For 10 crystals of space group I-42d we compute the lattice parameter c and phonon-limited hole mobility at 300 K with r2SCAN in VASP 6.6.1. The table gives the values. Mobilities combine HSE06 bands (VASP) with GGA electron–phonon couplings (Quantum ESPRESSO).

```
crystal    c (Å)  hole mobility at 300 K (cm²/(V s))
B2SeC     8.4425                                 903
Si2BP     9.8562                                 686
SiTe2     9.9039                                 180
BeGeN2    8.4389                                 120
ZnBeSe2  10.7220                                  85
Al2TeC   10.0440                                  69
BeSiN2    8.1202                                  67
MgGeN2    8.5767                                  56
Al2CS     9.6762                                  53
Al2CO     9.1727                                  26
```

The largest value of the phonon-limited hole mobility at 300 K belongs to B2SeC (903 cm²/(V s)) and the smallest to Al2CO (26 cm²/(V s)). In this table the phonon-limited hole mobility at 300 K and the lattice parameter c show no clear relation.